### Crystals of space group Fmmm that contain sulfur: band gap, formation energy and lattice parameter a

Listed: band gap, formation energy and lattice parameter a of 14 crystals of space group Fmmm that contain sulfur. All values were calculated with r2SCAN in VASP.

| crystal | band gap (eV) | formation energy (eV/atom) | a (Å) |
|---|---|---|---|
| Mg2SeS | 2.7 | −1.5605 | 7.536 |
| Rb2Pt3S4 | 1.6 | −0.8636 | 6.408 |
| Cs2Pd2PtS4 | 1.5 | −0.9118 | 6.304 |
| Rb2Co3S4 | 1.2 | −0.8365 | 5.737 |
| Rb2Ni3S4 | 1.0 | −0.8889 | 5.864 |
| PdPt3S4 | 0.4 | −0.5290 | 6.991 |
| In2TeS | 0.2 | −0.4498 | 6.985 |
| GaInTeS | 0.2 | −0.3245 | 6.951 |
| Rb2Cu3S4 | 0.0 | −0.5970 | 6.205 |
| Al2TeS | 0.0 | −0.3806 | 6.260 |
| Cs2PtSn2S4 | 0.0 | −0.6510 | 5.942 |
| GaAuTeS | 0.0 | 0.1492 | 7.002 |
| W2S3O3 | 0.0 | −1.0910 | 7.556 |
| GaTlTeS | 0.0 | −0.0421 | 7.164 |

No tendency linking the lattice parameter a to the band gap can be made out from these values. The 4 crystals that contain rubidium have a mean lattice parameter a of 6.053 Å, the others one of 6.869 Å.